**Crystals of space group P4/mmm: density, shear modulus, Poisson's ratio and elastic constant C12**

The table lists the density, shear modulus, Poisson's ratio and elastic constant C12 of 12 crystals of space group P4/mmm. All values were calculated with PET-OMAD-S in UPET 0.3.1.

| crystal | density (g/cm³) | shear modulus (GPa) | Poisson's ratio | C12 (GPa) |
|---|---|---|---|---|
| LiAs | 4.334 | 21.03 | 0.34 | 33 |
| TaRh | 15.332 | 81.04 | 0.35 | 117 |
| BaSrHf2O6 | 8.025 | 99.20 | 0.25 | 78 |
| TaNbW2 | 16.112 | 60.22 | 0.38 | 183 |
| ScHfRu2 | 10.943 | 73.63 | 0.30 | 92 |
| Cs2InTlCl6 | 4.134 | 8.78 | 0.33 | 12 |
| Cd3SnSe4 | 6.890 | 27.42 | 0.31 | 57 |
| ZrHf3N4 | 12.352 | 151.75 | 0.26 | 227 |
| CoRuSi2 | 7.887 | 98.08 | 0.32 | 195 |
| MgGeTeSe | 5.409 | 34.53 | 0.25 | 53 |
| ZrHfC2 | 9.764 | 147.30 | 0.23 | 171 |
| TaNb2Ru3 | 11.967 | 60.73 | 0.38 | 161 |

Crystals with a higher shear modulus tend to have a higher elastic constant C12. The trend is not strict. Compare BaSrHf2O6 with TaNbW2. The shear modulus is 99.20 GPa for BaSrHf2O6 and 60.22 GPa for TaNbW2. The elastic constant C12, however, is 78 GPa for BaSrHf2O6 and 183 GPa for TaNbW2, so that of BaSrHf2O6 is lower.